Below, 14 crystals of space group Fmm2 that contain bromine are compared by their lattice parameter a and lattice parameter b. Every entry is a calculated result, obtained with PBE in VASP 6.6.1.

```
crystal         a (Å)  b (Å)
Cs2SnI3Br3    11.5985  11.72
Cs2Ag2IBr5    11.5225  11.54
Cs2Au2I5Br    11.8670  12.47
Cs2Au2Br5Cl   11.1239  11.76
Na2SnI3Br3    10.8471  12.02
Cd3BrCl3F2     8.6060  11.25
Cd3Br3ClF2     8.6204  11.13
Rb2SnBr3Cl3   10.6821  10.75
Cs2Au2I3Br3   11.7070  11.99
K2WBr3Cl3     10.0419  10.51
Cs2Cu2IBr5    11.3927  11.45
Cs2Au2IBr5    11.4326  11.86
Cs2Au2Br3Cl3  11.0509  11.69
Cs2SnI3Br2Cl  11.5312  11.72
```

The lattice parameter a ranges from 8.6060 Å for Cd3BrCl3F2 to 11.8670 Å for Cs2Au2I5Br. The lattice parameter b and the lattice parameter a tend to increase together. The tendency does not hold for Na2SnI3Br3 and Cs2Ag2IBr5. Of the two, Na2SnI3Br3 has the larger lattice parameter b, at 12.02 Å compared with 11.54 Å. Its lattice parameter a, however, is smaller: 10.8471 Å compared with 11.5225 Å. The tendency is broken once more by Cs2Au2IBr5 in comparison with Cs2SnI3Br3. Of the two, Cs2Au2IBr5 shows the larger lattice parameter b, 11.86 Å as opposed to 11.72 Å. Its lattice parameter a of 11.4326 Å is smaller than that of Cs2SnI3Br3, which is 11.5985 Å. The series Cs2Cu2IBr5 11.3927 Å, Cs2Ag2IBr5 11.5225 Å, Cs2Au2IBr5 11.4326 Å shows no steady trend in the lattice parameter a as one element moves down its group.